Table of refractive index, maximum zone-centre phonon frequency without LO shift and minimum optical phonon frequency for crystals of space group Pmmm that contain oxygen

For 14 crystals of space group Pmmm that contain oxygen, we calculated the refractive index, maximum zone-centre phonon frequency without LO shift and minimum optical phonon frequency with PBEsol in VASP 6.6.1, and the results are gathered in the table below.

| crystal | long-wavelength refractive index | max. phonon at Γ, no LO shift (cm⁻¹) | min. optical phonon at Γ (cm⁻¹) |
|---|---|---|---|
| HfSi2GeO8 | 2.054 | 928.5 | 91 |
| ZrSiO4 | 2.173 | 922.4 | -256 |
| SiGeO4 | 1.966 | 892.7 | 159 |
| SiGe2SnO8 | 2.065 | 882.3 | 111 |
| HfSi2SnO8 | 2.062 | 926.1 | -210 |
| TiSi2SnO8 | 2.193 | 895.4 | 17 |
| Mg3ZnO4 | 1.905 | 564.9 | 151 |
| Zr2SiSnO8 | 2.158 | 841.2 | -117 |
| HfSn3O8 | 2.132 | 760.6 | 67 |
| SnSiO4 | 2.021 | 900.2 | -192 |
| Si3SnO8 | 1.938 | 939.0 | 134 |
| Mg2ZnO3 | 1.959 | 604.5 | 122 |
| HfSiO4 | 2.109 | 952.0 | -231 |
| Si2GeSnO8 | 1.998 | 912.9 | 111 |

Crystals with a higher minimum optical phonon frequency mostly have a lower refractive index, although this is a tendency rather than a strict rule. Not every pair follows this. Although TiSi2SnO8 has a higher minimum optical phonon frequency than HfSiO4 (17 cm⁻¹ against -231 cm⁻¹), its refractive index is higher (2.193 against 2.109). Likewise, SiGe2SnO8 and SnSiO4 do not follow the tendency. With 111 cm⁻¹, the minimum optical phonon frequency of SiGe2SnO8 is higher than the -192 cm⁻¹ of SnSiO4, but its refractive index of 2.065 is higher than the 2.021 found for SnSiO4. Among these crystals, TiSi2SnO8 has the highest refractive index, at 2.193, and Mg3ZnO4 the lowest refractive index, at 1.905. Imaginary phonon frequencies are written in the table as negative numbers. If any appear, the structure cannot be stable in this particular form.